**Band gap, density, volume per atom and density of states near the Fermi level of crystals of three elements: calculated values**

For 14 crystals of three elements, the band gap, density, volume per atom and density of states near the Fermi level were calculated with WC, using GPAW. The results are collected in the following table.

| crystal | band gap (eV) | density (g/cm³) | volume per atom (Å³) | DOS within 0.2 eV of the Fermi level (states/eV per atom) |
|---|---|---|---|---|
| Ti2VC3 (P-3m1) | 0.0 | 5.299 | 9.543 | 0.3 |
| AlWC2 (P3m1) | 0.0 | 7.784 | 12.524 | 0.4 |
| AlCu2Ru (Heusler) | 0.0 | 8.361 | 12.668 | 0.6 |
| V2RuMo (Heusler) | 0.0 | 9.111 | 13.619 | 0.5 |
| LiAl2Pd (Heusler) | 0.0 | 4.972 | 13.971 | 0.2 |
| HfWB (P3m1) | 0.0 | 14.229 | 14.515 | 0.8 |
| CaFe2As2 (I4/mmm) | 0.0 | 6.263 | 15.993 | 0.5 |
| SrNi2Ge2 (I4/mmm) | 0.0 | 6.667 | 17.447 | 0.6 |
| InBP2 (P3m1) | 0.0 | 4.397 | 17.711 | 0.1 |
| SrPtAs (P6_3/mmc) | 0.0 | 8.474 | 23.359 | 0.6 |
| LaRhPb3 (I4mm) | 0.0 | 10.617 | 27.007 | 0.4 |
| BaMgSi (P4/nmm) | 0.0 | 3.825 | 27.451 | 0.1 |
| BaPbBi2 (P4/mmm) | 0.0 | 9.711 | 32.595 | 0.7 |
| CsCdSb (P4/nmm) | 0.0 | 5.746 | 35.362 | 0.1 |

The density of states near the Fermi level and the density went largely together: a higher density of states near the Fermi level usually came with a higher density. One exception was SrNi2Ge2: its density of states near the Fermi level was higher than that of LaRhPb3 (0.6 states/eV per atom against 0.4 states/eV per atom), yet its density, 6.667 g/cm³, was lower than the 10.617 g/cm³ of LaRhPb3. The density ranged from 3.825 g/cm³ for BaMgSi to 14.229 g/cm³ for HfWB.